Crystals of space group R3m that contain nitrogen and their calculated minimum optical phonon frequency and estimated Vickers hardness

The following table gives calculated values of minimum optical phonon frequency and estimated Vickers hardness for 11 crystals of space group R3m that contain nitrogen. The calculations were carried out in the unnamed code at the PBEsol level.

```
crystal,min. optical phonon at Γ (cm⁻¹),estimated Vickers hardness (GPa)
AlGaPN,120,8.9
Al4GaN5,109,17.5
AlGa4N5,88,16.3
AlGa3InN5,70,13.5
GaIn3N4,61,8.7
Al5AsP3N,60,5.6
Al2GaIn2N5,60,11.8
AlIn4N5,54,8.7
Ga5AsP3N,50,7.0
Ga2In5N7,41,8.9
In5AsP3N,33,4.4
```

On the whole, the estimated Vickers hardness is higher where the minimum optical phonon frequency is higher, even if not every pair of crystals follows this pattern. An exception to the trend appears when Al5AsP3N is compared with Ga2In5N7. The minimum optical phonon frequency of Al5AsP3N, 60 cm⁻¹, is higher than that of Ga2In5N7, 41 cm⁻¹, and still its estimated Vickers hardness is lower, 5.6 GPa against 8.9 GPa. Another exception is found when AlGaPN is compared with AlGa3InN5. With 120 cm⁻¹ against 70 cm⁻¹, AlGaPN has the higher minimum optical phonon frequency of the two, yet its estimated Vickers hardness is lower, namely 8.9 GPa as opposed to 13.5 GPa for AlGa3InN5. Of all the crystals listed, AlGaPN shows the highest minimum optical phonon frequency (120 cm⁻¹) and In5AsP3N the lowest (33 cm⁻¹). Along the series Al5AsP3N 60 cm⁻¹, Ga5AsP3N 50 cm⁻¹, In5AsP3N 33 cm⁻¹, in which a single element is replaced by the next heavier member of its group, the minimum optical phonon frequency falls at every step.

Whether every one of these crystals can be made is not something these calculations reveal, and some of them exist only on paper.